Here we collect birefringence and maximum zone-centre phonon frequency without LO shift of 11 crystals of three elements, each value calculated with r2SCAN+D3(BJ) using the unnamed code.

```
crystal         structure  birefringence, extraordinary less ordinary index  max. phonon at Γ, no LO shift (cm⁻¹)
CuPN2               I-42d                                             -0.03                                1027.5
SrTiO3                R3c                                             -0.02                                 847.2
MgTiO3                R3c                                             -0.11                                 803.5
LuNbO4             I4_1/a                                             -0.08                                 801.6
LuSbO4             I4_1/a                                             -0.05                                 747.4
TiZnF6                R-3                                              0.02                                 654.0
LiTaO3   cubic perovskite                                              0.00                                 617.5
KNbO3                P4mm                                             -0.20                                 607.6
SrTiO3   cubic perovskite                                              0.00                                 543.0
Ba2GeO4            I4/mmm                                             -0.02                                 539.6
CaClF              P4/nmm                                             -0.03                                 353.9
```

CuPN2 has the highest maximum zone-centre phonon frequency without LO shift in the table, at 1027.5 cm⁻¹, and CaClF the lowest, at 353.9 cm⁻¹. For this set, knowing the birefringence tells us little about the maximum zone-centre phonon frequency without LO shift.